Defect formation energy and density of states near the Fermi level of point defects in crystals that contain iridium

For 11 point defects in crystals that contain iridium, we calculated the defect formation energy and density of states near the Fermi level with PBE, running Quantum ESPRESSO. Here is what came out.

| crystal | crystal structure | defect | defect formation energy (eV) | DOS within 0.4 eV of the Fermi level (states/eV per atom) |
|---|---|---|---|---|
| Al2PtIr | P4/mmm | Al vacancy, cell of 31 atoms | 1.7 | 0.23 |
| PdPt2IrSi4 | Pm | Si vacancy (site 1 of 4), cell of 31 atoms | 1.5 | 0.27 |
| TiIrO4 | I-4m2 | Ir-on-Ti antisite, cell of 30 atoms | 7.3 | 0.48 |
| Ir3RuO8 | Cmmm | O vacancy (site 2 of 3), cell of 23 atoms | 3.3 | 0.49 |
| CaIrO3 | Cmcm | O vacancy (4-fold site), cell of 29 atoms | 3.6 | 0.51 |
| Al6Co2Ni3Ir | I4/mmm | Al vacancy (14-fold site), cell of 23 atoms | 2.5 | 0.52 |
| RhIrO4 | Cmmm | O vacancy (next to 1 Ir and 2 Rh), cell of 23 atoms | 3.1 | 0.56 |
| KIr4O8 | I4/m | Ir vacancy, cell of 25 atoms | 0.9 | 0.56 |
| Cu2Ir | CdI2 type | N interstitial, −1.5% biaxial strain in the (0001) plane, cell of 28 atoms | 2.3 | 0.62 |
| SrIr2 | cubic Laves | H interstitial, cell of 25 atoms | -0.1 | 0.90 |
| Ir | fcc | C interstitial, cell of 28 atoms | 2.5 | 0.96 |

Of the crystals in the table, the Ir-on-Ti antisite in TiIrO4 has the highest defect formation energy, at 7.3 eV, and the H interstitial in SrIr2 the lowest, at -0.1 eV. We see no clear relation between the defect formation energy and the density of states near the Fermi level in this table.